The table lists the volume per atom and Poisson's ratio of 9 crystals with the fcc structure. All values were calculated with LDA in Quantum ESPRESSO.

| crystal | volume per atom (Å³) | Poisson's ratio |
|---|---|---|
| Ir | 13.849 | 0.24 |
| Ti | 16.045 | 0.37 |
| Ru | 13.137 | 0.25 |
| Ni | 10.052 | 0.30 |
| Pd | 14.210 | 0.38 |
| Au | 16.530 | 0.44 |
| Rh | 13.275 | 0.26 |
| Al | 15.825 | 0.32 |
| Pb | 28.922 | 0.39 |

Ordering the crystals by rising Poisson's ratio puts them roughly in order of rising volume per atom too. The tendency does not hold for Ni and Ir. With 0.30, Ni has a higher Poisson's ratio than Ir (0.24), while its volume per atom, 10.052 Å³, is smaller than that of Ir (13.849 Å³). Of all entries, Pb has the largest volume per atom (28.922 Å³) and Ni the smallest volume per atom (10.052 Å³).